The table lists ionisation energy and minimum direct gap for 7 sheets that contain platinum, calculated with HSEsol in VASP. All crystal structures come from a prior relaxation with PBEsol.

| crystal | ionisation energy (eV) | minimum direct gap (eV) |
|---|---|---|
| ZrPtSnSe6 | 6.21 | 1.8 |
| PtSnSe4 | 6.08 | 2.0 |
| Hf4PtSnS12 | 6.92 | 2.2 |
| PtSe2 | 6.25 | 2.2 |
| Pt3SnS8 | 6.88 | 2.6 |
| PtSnS4 | 6.76 | 2.7 |
| PtS2 | 7.01 | 2.8 |

Minimum direct gap: maximum 2.8 eV (PtS2), minimum 1.8 eV (ZrPtSnSe6). In most cases, the higher the ionisation energy, the larger the minimum direct gap. One exception: Hf4PtSnS12, with ionisation energy 6.92 eV, has a minimum direct gap of 2.2 eV, while PtSnS4, with ionisation energy 6.76 eV, has 2.7 eV. So Hf4PtSnS12 has the higher ionisation energy but its minimum direct gap is smaller. Crystals that contain sulfur (4 of them) average 2.6 eV in minimum direct gap. The remaining crystals average 2.0 eV.